**The effective electron mass and band gap of crystals of three elements**

Using VASP at the r2SCAN+rVV10 level, we have calculated the effective electron mass and band gap of 13 crystals of three elements, and the table below sets them side by side. The starting point for these calculations was a set of structures already relaxed with PBEsol.

```
crystal   structure  electron mass (mₑ)  band gap (eV)
CaSO4          Cmcm               0.516          6.792
Li4HCl3       Pm-3m               0.517          5.484
LuYO3           R32               0.463          4.785
LaAlO3         Imma               0.633          4.305
ScInO3           Cc               0.395          3.008
CaZnS2         Pmmn               0.484          2.687
Na2MnF4      I4/mmm               0.570          2.011
GeSn3O8        Immm               0.217          1.692
SrWS4        I4_1/a               0.939          1.333
AlGa4As5        I-4               0.066          1.183
Al2In3N5         Cm               0.146          1.083
GeTeO4         Cmmm               0.817          0.710
B4P3N            Cm               0.538          0.476
```

The effective electron mass ranges from 0.066 mₑ for AlGa4As5 up to 0.939 mₑ for SrWS4. Comparing the effective electron mass with the band gap, we find no clear pattern connecting the two for these crystals.